Calculated maximum gap near the Fermi level and maximum shift of a host atom of oxygen interstitials in crystals that contain oxygen

The following table holds calculated maximum gap near the Fermi level and maximum shift of a host atom for 11 oxygen interstitials in crystals that contain oxygen. The unnamed code was used with PBEsol for all of them.

```
crystal,crystal structure,defect,max. gap near the Fermi level (eV),max. shift of a host atom (Å)
NaCoO2,R-3m,"O interstitial, cell of 29 atoms",0.85,0.53
Ga4CdO7,C2/c,"O interstitial, cell of 25 atoms",1.86,0.80
CsRbO2,Imm2,"O interstitial, cell of 33 atoms",1.90,0.82
SrTiO3,I4/mcm,"O interstitial, cell of 41 atoms",1.95,0.70
MgTiTa2O8,P2,"O interstitial, cell of 25 atoms",2.56,0.59
La2Ti2O7,Cmc2_1,"O interstitial, cell of 45 atoms",2.85,0.82
MgO,wurtzite,"O interstitial, cell of 37 atoms",3.15,0.77
BaSc2Se4O12,P-1,"O interstitial, cell of 39 atoms",3.66,0.49
LaY3O6,P3m1,"O interstitial, cell of 31 atoms",3.79,0.75
LiAlO2,P4_12_12,"O interstitial, cell of 33 atoms",3.88,0.88
ZrHfO4,P-4m2,"O interstitial, cell of 49 atoms",4.21,0.75
```

The maximum gap near the Fermi level ranges from 0.85 eV for the O interstitial in NaCoO2 to 4.21 eV for the O interstitial in ZrHfO4. Compare the maximum shift of a host atom with the maximum gap near the Fermi level. No clear pattern appears.